# Results on bulk moduli for crystals that contain gold

So far, 10 crystals that contain gold have been calculated with LDA in the unnamed code, and their bulk moduli are listed in the table. Only the mean atomic mass does not come from the calculations, since it follows directly from the formula.

```
crystal  structure  mean atomic mass (u)  bulk modulus (GPa)
Nb3Au         Cmmm                   119                 202
CuAu          R-3m                   130                 187
AuSb2         Pa-3                   147                  93
ZrAu2       I4/mmm                   162                 179
CuAu3       I4/mmm                   164                 192
Au5Sn          R32                   184                 162
Hf2Au       I4/mmm                   185                 156
HoAu2       I4/mmm                   186                 114
PtAu          R-3m                   196                 249
PtAu         P-6m2                   196                 243
```

The highest bulk modulus in the table belongs to PtAu (R-3m), at 249 GPa, and the lowest to AuSb2, at 93 GPa. Here, bulk modulus seems unrelated to mean atomic mass.